## Table of surface energy and density of states near the Fermi level for films with (110) faces

The data set covers 9 films with (110) faces. For each crystal it gives surface energy and density of states near the Fermi level, calculated with PBE using VASP 6.6.1.

| crystal | crystal structure | film | surface energy (J/m²) | DOS within 0.2 eV of the Fermi level (states/eV per atom) |
|---|---|---|---|---|
| ZnRuB4(110) | Pmm2 | 9.8 Å | 0.9 | 0.25 |
| Cu(110) | fcc | 14.2 Å | 1.5 | 0.30 |
| AlNi(110) | CsCl type | 10.2 Å | 1.6 | 0.51 |
| CoNiSi4(110) | I4_1/amd | 3.8 Å | 1.5 | 0.51 |
| CoNiSiGe(110) | Pmm2 | 9.0 Å | 1.0 | 0.64 |
| NbAlRu2(110) | Heusler | 6.6 Å | 2.5 | 0.80 |
| ScCu(110) | CsCl type | 9.2 Å | 1.3 | 0.99 |
| Ru(110) | fcc | 6.7 Å | 2.8 | 1.24 |
| NiRu3(110) | Cmc2_1 | 13.5 Å | 3.0 | 1.33 |

Where the density of states near the Fermi level is higher, the surface energy is usually higher too. ScCu(110) and AlNi(110) are one exception to this. The density of states near the Fermi level of ScCu(110) is higher (0.99 states/eV per atom against 0.51 states/eV per atom). Its surface energy is lower (1.3 J/m² against 1.6 J/m²).